Maximum zone-centre phonon frequency without LO shift, mean nearest-neighbour distance, shear modulus and elastic constant C12 of crystals of space group P4/nmm

The values in the table were obtained from PBE calculations in VASP and cover the maximum zone-centre phonon frequency without LO shift, mean nearest-neighbour distance, shear modulus and elastic constant C12 of 14 crystals of space group P4/nmm.

\begin{tabular}{lrrrr}
\hline
crystal & max. phonon at Γ, no LO shift (cm⁻¹) & mean nearest-neighbour distance (Å) & shear modulus (GPa) & C12 (GPa) \\
\hline
NaAgTe & 132.91 & 3.0317 & 12 & 9 \\
ZrSnTe & 205.38 & 3.0218 & 53 & 67 \\
ZrGeTe & 227.35 & 2.8782 & 32 & 48 \\
NaMgSb & 273.88 & 3.0102 & 16 & 6 \\
ZrSiS & 343.29 & 2.6159 & 86 & 74 \\
NaLiTe & 351.87 & 2.9309 & 14 & 6 \\
ZrCoP2 & 382.58 & 2.4399 & 85 & 100 \\
WSiAs & 432.93 & 2.5795 & 79 & 147 \\
MoSiAs & 436.65 & 2.5709 & 85 & 139 \\
TaVN & 535.82 & 2.1346 & 151 & 213 \\
TaRuN & 550.61 & 2.1429 & 152 & 250 \\
LiBeP & 619.17 & 2.3441 & 43 & 8 \\
WO3 & 1010.84 & 1.8414 & 91 & 190 \\
LiScCoH5 & 1799.48 & 1.7204 & 37 & 41 \\
\hline
\end{tabular}

Among the crystals in the table, 3 contain sodium. Their mean elastic constant C12 came to 7 GPa, while the remaining crystals averaged 116 GPa. On the whole, the shear modulus was higher where the elastic constant C12 was higher, although the tendency was not strict. The tendency did not hold for WSiAs and ZrSiS. Although the elastic constant C12 of WSiAs was higher (147 GPa, compared with 74 GPa), its shear modulus came out lower (79 GPa, compared with 86 GPa). NaAgTe and NaMgSb were a further exception: NaAgTe had the higher elastic constant C12 of the two (9 GPa against 6 GPa), yet its shear modulus was lower than that of NaMgSb (12 GPa against 16 GPa).